We ran CHGNet 0.3.0 in the chgnet package on 13 films with (001) faces. What came out is the mean nearest-neighbour distance and surface energy you see in the table.

```json
[
  {"crystal": "Co2Si(001)", "crystal structure": "Pnma", "film": "13.9 Å", "mean nearest-neighbour distance (Å)": 2.2885, "surface energy (J/m²)": 1.8},
  {"crystal": "CrB(001)", "crystal structure": "Cmcm", "film": "21.7 Å", "mean nearest-neighbour distance (Å)": 1.9668, "surface energy (J/m²)": 2.2},
  {"crystal": "CdO(001)", "crystal structure": "P4_2/mnm", "film": "7.2 Å", "mean nearest-neighbour distance (Å)": 2.1393, "surface energy (J/m²)": 0.7},
  {"crystal": "Nb(001)", "crystal structure": "bcc", "film": "14.7 Å", "mean nearest-neighbour distance (Å)": 2.8473, "surface energy (J/m²)": 1.9},
  {"crystal": "Rh(001)", "crystal structure": "fcc", "film": "9.4 Å", "mean nearest-neighbour distance (Å)": 2.6744, "surface energy (J/m²)": 1.8},
  {"crystal": "TaSi2(001)", "crystal structure": "I4/mmm", "film": "4.1 Å", "mean nearest-neighbour distance (Å)": 2.6519, "surface energy (J/m²)": 0.8},
  {"crystal": "NaVO3(001)", "crystal structure": "C2/c", "film": "8.4 Å", "mean nearest-neighbour distance (Å)": 1.8364, "surface energy (J/m²)": 0.3},
  {"crystal": "TaC(001)", "crystal structure": "rock salt", "film": "11.1 Å", "mean nearest-neighbour distance (Å)": 2.1999, "surface energy (J/m²)": 0.6},
  {"crystal": "HfO2(001)", "crystal structure": "rutile", "film": "6.4 Å", "mean nearest-neighbour distance (Å)": 1.9563, "surface energy (J/m²)": 1.3},
  {"crystal": "ZrTi4N5(001)", "crystal structure": "I4/m", "film": "8.6 Å", "mean nearest-neighbour distance (Å)": 2.0767, "surface energy (J/m²)": 0.7},
  {"crystal": "InN(001)", "crystal structure": "rock salt", "film": "7.0 Å", "mean nearest-neighbour distance (Å)": 2.2616, "surface energy (J/m²)": 0.2},
  {"crystal": "TiPt8(001)", "crystal structure": "I4/mmm", "film": "3.9 Å", "mean nearest-neighbour distance (Å)": 2.6745, "surface energy (J/m²)": 1.3},
  {"crystal": "Fe2C(001)", "crystal structure": "Pnnm", "film": "4.2 Å", "mean nearest-neighbour distance (Å)": 1.8996, "surface energy (J/m²)": 1.9}
]
```

- For the surface energy, the two ends are CrB(001) at 2.2 J/m² and InN(001) at 0.2 J/m².
- Sort by the mean nearest-neighbour distance and look at the surface energy. It jumps around. No clear relation.
- Co2Si(001) and InN(001) have nearly equal mean nearest-neighbour distances, 2.2885 Å and 2.2616 Å. Their surface energies differ clearly, 1.8 J/m² and 0.2 J/m².